The table lists the density of states near the Fermi level and maximum atomic spin moment of 8 crystals that contain cobalt, calculated with r2SCAN in the unnamed plane-wave code.

\begin{tabular}{lrrr}
\hline
crystal & structure & DOS within 0.2 eV of the Fermi level (states/eV per atom) & max. spin moment of an atom (μB) \\
\hline
CoNiPd4Sn2 & Pmmm & 0.317 & 1.73 \\
Zr2CoNi2RuSi4 & C222 & 0.396 & 0.92 \\
CrCo2Si & Heusler & 0.453 & 2.05 \\
Co2Pt2GePb & P-6m2 & 0.464 & 1.87 \\
Fe2Co3Ni2Pt & Pmmm & 0.650 & 3.09 \\
Fe2CoGe & F-43m & 0.673 & 2.86 \\
In3Co4Au & P-6m2 & 0.680 & 2.15 \\
ZnFeCo2 & Heusler & 0.852 & 2.89 \\
\hline
\end{tabular}

The data showed a general tendency for the maximum atomic spin moment to be larger where the density of states near the Fermi level was higher. Against this tendency, the density of states near the Fermi level of In3Co4Au (0.680 states/eV per atom) exceeded that of Fe2Co3Ni2Pt (0.650 states/eV per atom), while the maximum atomic spin moment of In3Co4Au, at 2.15 μB, was smaller than that of Fe2Co3Ni2Pt, at 3.09 μB. A mean maximum atomic spin moment of 2.95 μB was found for the 3 crystals that contain iron, and one of 1.74 μB for the rest. The calculations placed Fe2Co3Ni2Pt at the top of the range in maximum atomic spin moment, with 3.09 μB, and Zr2CoNi2RuSi4 at the bottom, with 0.92 μB.